Below are 14 crystals of space group P-6m2 with their density of states near the Fermi level and formation energy, as calculated using VASP 6.6.1 with rev-vdW-DF2. Unlike the other columns, the mean atomic mass is taken from the formula rather than calculated.

| crystal | DOS within 0.2 eV of the Fermi level (states/eV per atom) | mean atomic mass (u) | formation energy (eV/atom) |
|---|---|---|---|
| HgSnPN | 0.72 | 91 | 1.23 |
| GeSnN2 | 0.58 | 55 | 0.64 |
| WBiI | 0.96 | 173 | 0.58 |
| WPI | 0.65 | 114 | 0.22 |
| NiRu5 | 0.99 | 94 | 0.05 |
| PtTeSe | 0.54 | 134 | -0.04 |
| Hf3GeSn2 | 0.45 | 141 | -0.20 |
| CaZnGeSb2 | 0.33 | 84 | -0.25 |
| VMoTe4 | 0.30 | 110 | -0.28 |
| CaZnGeAs2 | 0.12 | 66 | -0.42 |
| MoSbF | 0.79 | 79 | -0.44 |
| TaTeSe | 1.04 | 129 | -0.53 |
| TiMoTe2Se2 | 0.45 | 93 | -0.57 |
| NbMnSe4 | 0.85 | 77 | -0.60 |

Density of states near the Fermi level and mean atomic mass do not appear to be related in any clear way here.